# Elastic constant C44, elastic constant C12 and elastic constant C11 computed for crystals that contain tantalum

We calculated the elastic constant C44, elastic constant C12 and elastic constant C11 of 8 crystals that contain tantalum with MACE-MPA-0, using MACE. The results are listed below.

```
crystal         structure  C44 (GPa)  C12 (GPa)  C11 (GPa)
Li4TaNbVBiO12          R3       36.6       68.7     166.29
TaWSi2             P4/mmm       15.3      184.3     218.22
Ta3CrC2          P6_3/mmc      100.2      219.4     385.64
TiTaB2             P4/mmm      103.6      206.0     421.68
Ta2V3CN4             P3m1       40.5      200.9     458.60
ZrHf2TaN4            P3m1      133.3      171.9     504.03
TaB2             I4_1/amd      282.2      200.5     579.99
TaIr3          Cu3Au type      251.8      269.4     637.47
```

There is a tendency for the elastic constant C11 to be higher when the elastic constant C44 is higher. Li4TaNbVBiO12 and TaWSi2 go against this tendency. Li4TaNbVBiO12 has the higher elastic constant C44 (36.6 GPa against 15.3 GPa), yet its elastic constant C11 is lower: 166.29 GPa against 218.22 GPa.

Whether all of these crystals can be made is not shown by such calculations. Some exist only on paper.